**Crystals that contain aluminium and their bulk modulus, minimum optical phonon frequency and shear modulus**

The table below lists the bulk modulus, minimum optical phonon frequency and shear modulus of 13 crystals that contain aluminium, calculated with PET-OMat-S in UPET 0.3.1.

```
crystal             bulk modulus (GPa)  min. optical phonon at Γ (cm⁻¹)  shear modulus (GPa)
Al5Ga2InN8 (P-42m)              175.10                              139                108.8
Al5Co2Ru3 (Cmmm)                185.27                               92                104.5
AlGa2Co2 (P-3m1)                132.41                              147                 66.7
YAl2InN4 (Pm)                   137.94                              119                 64.5
AlCu3Pt4 (I4/mmm)               189.39                               76                 61.9
Ti3Al6Ni2W (P2/m)               134.82                               72                 58.3
Ti4TaNb2Al9 (Pmmm)              120.15                               79                 51.5
Mn2Al2GaPb (P4mm)                77.26                               77                 43.9
AlCo2Ag (Heusler)               149.98                              167                 40.0
AlGa5As6 (C222)                  60.49                               71                 38.8
Sr2Al2GaGe (Pmm2)                44.17                               72                 35.5
Zr3Hf2Al (R32)                   92.11                               71                 34.6
AlGa7Au4 (Amm2)                  73.97                               38                 18.3
```

AlCo2Ag has the highest minimum optical phonon frequency, 167 cm⁻¹, and AlGa7Au4 the lowest, 38 cm⁻¹. Crystals with a higher minimum optical phonon frequency mostly have a higher shear modulus as well. One pair that goes against it is AlCo2Ag (minimum optical phonon frequency 167 cm⁻¹, shear modulus 40.0 GPa) and Al5Co2Ru3 (minimum optical phonon frequency 92 cm⁻¹, shear modulus 104.5 GPa). AlCo2Ag has the higher minimum optical phonon frequency, yet its shear modulus is lower.